### Table of volume per atom and Debye temperature for crystals of space group P4/mmm

Listed below are 20 crystals of space group P4/mmm with their volume per atom and Debye temperature. All values were computed with PET-OMat-S using UPET.

| crystal | volume per atom (Å³) | elastic Debye temperature (K) |
|---|---|---|
| SrCa2AsBr3 | 32.177 | 252.5 |
| LaSnPb2 | 29.917 | 150.3 |
| InPtSn | 22.928 | 171.3 |
| MnCuTe2 | 22.114 | 199.8 |
| Zn2TeSe | 21.874 | 257.3 |
| Mn2HgPb | 20.422 | 106.2 |
| AgMo3 | 16.467 | 308.1 |
| Pd4SiGe | 16.307 | 282.2 |
| Ti2AlMo | 16.204 | 419.4 |
| Sc2V2CoCu | 15.593 | 362.3 |
| TaAlRu2 | 14.836 | 421.0 |
| LaVN2 | 14.229 | 459.5 |
| MnGa2Cu | 13.532 | 338.5 |
| CrMoO6 | 13.426 | 654.9 |
| Mn2ZnAl | 13.353 | 500.2 |
| MnFeCo2Ni2Pt2 | 12.489 | 381.7 |
| CoRu | 12.165 | 506.2 |
| TaNbCo6 | 12.053 | 469.7 |
| Al4GaCo5 | 11.663 | 541.9 |
| Ca2TiVO6 | 11.584 | 584.5 |

Where the volume per atom is larger, the Debye temperature is mostly lower. An exception is SrCa2AsBr3. With a larger volume per atom than Mn2HgPb (32.177 Å³ and 20.422 Å³), it has the higher Debye temperature (252.5 K and 106.2 K).

It should be kept in mind that such calculations do not establish whether these crystals can all be made. Some exist only on paper.